## Calculated interlayer binding energy, mean nearest-neighbour distance and layer spacing of sheets that contain bismuth

In a series of UPET calculations with PET-OMAD-S+D3(BJ), the interlayer binding energy, mean nearest-neighbour distance and layer spacing were determined for 6 sheets that contain bismuth, and the table summarizes the outcome.

| crystal | form | binding energy of the two layers (J/m²) | mean nearest-neighbour distance (Å) | layer spacing (Å) |
|---|---|---|---|---|
| BiSbTe3 | parallel, Te over Sb | 0.647 | 3.014 | 10.182 |
| Bi2Te2Se | parallel, Te over Bi | 0.614 | 3.010 | 9.989 |
| BiSbTe2S | parallel, Te over S | 0.673 | 2.922 | 9.493 |
| ScBiTeSe2 | turned 180°, Te over Sc | 0.722 | 2.791 | 9.534 |
| Bi2S3 | turned 180°, S over S | 0.326 | 2.745 | 9.840 |
| InBiTe2Se | turned 180°, Te over Se | 0.665 | 2.916 | 9.554 |

On the whole, the interlayer binding energy is lower where the layer spacing is larger, even if not every pair of crystals follows this pattern. One pair that departs from this trend is BiSbTe3 and Bi2S3. Although the layer spacing of BiSbTe3 is larger (10.182 Å compared with 9.840 Å), its interlayer binding energy of 0.647 J/m² is higher than the 0.326 J/m² found for Bi2S3.